Oxygen vacancies: calculated outward shift of the neighbours and maximum shift of a host atom

Calculations with PBE in VASP 6.6.1 provided the outward shift of the neighbours and maximum shift of a host atom of the 12 oxygen vacancies listed here.

| crystal | crystal structure | defect | mean outward shift of neighbours (Å) | max. shift of a host atom (Å) |
|---|---|---|---|---|
| TiO2 | P4_2/mnm | O vacancy, cell of 23 atoms | 0.33 | 0.39 |
| ZnFe2O4 | I4_1/amd | O vacancy, cell of 27 atoms | 0.27 | 0.57 |
| TaAsO5 | P4/nmm | O vacancy (next to 2 Ta), cell of 27 atoms | 0.11 | 0.20 |
| TaNbO5 | Pm | O vacancy (site 1 of 5), cell of 27 atoms | 0.10 | 0.24 |
| Mg3ZnO4 | R-3m | O vacancy (next to 6 Mg), cell of 31 atoms | 0.01 | 0.02 |
| Zn4S3O | P-43m | O vacancy, cell of 31 atoms | 0.01 | 0.79 |
| CuBiTeO | P4/nmm | O vacancy, cell of 31 atoms | −0.01 | 0.25 |
| AlGaIn2O6 | P-6m2 | O vacancy (next to 1 Ga and 3 In), cell of 29 atoms | −0.02 | 0.19 |
| Al3GaO6 | R3 | O vacancy (site 2 of 2), cell of 39 atoms | −0.03 | 0.20 |
| Al2SiO5 | Pnnm | O vacancy (site 1 of 4), cell of 31 atoms | −0.14 | 0.28 |
| Ir2RuWO8 | Cmmm | O vacancy (next to 1 Ir, 1 Ru and 1 W), cell of 23 atoms | −0.15 | 0.55 |
| Sc2TiSiO7 | Cm | O vacancy (site 3 of 5), cell of 32 atoms | −0.30 | 0.32 |

Of the crystals listed, the O vacancy in Zn4S3O has the largest maximum shift of a host atom (0.79 Å) and the O vacancy in Mg3ZnO4 the smallest (0.02 Å). Within this set, knowing the maximum shift of a host atom of a crystal says little about its outward shift of the neighbours.